Computed values: minimum direct gaps of crystals of space group Cmmm

Below are the minimum direct gaps of 9 crystals of space group Cmmm. We calculated them with r2SCAN, using GPAW 26.7.0. Before these calculations, each crystal structure had been relaxed with PBE. Mean atomic mass comes from the chemical formula alone. No calculation was needed for it.

```
crystal   minimum direct gap (eV)  mean atomic mass (u)
HfTeO4                        2.0                  61.7
MgZnF4                        5.6                  27.6
Hf3GeO8                       2.9                  61.3
ScTaO4                        3.0                  48.3
Na2YTe2F                      1.7                  68.2
YTaO4                         3.2                  55.6
HfSiO4                        2.4                  45.1
TiSiO4                        1.5                  23.3
HfSnO4                        2.8                  60.2
```

The largest minimum direct gap belongs to MgZnF4, with 5.6 eV. The smallest minimum direct gap belongs to TiSiO4, with 1.5 eV. The mean atomic mass says little about the minimum direct gap here. The two do not follow each other in any clear way.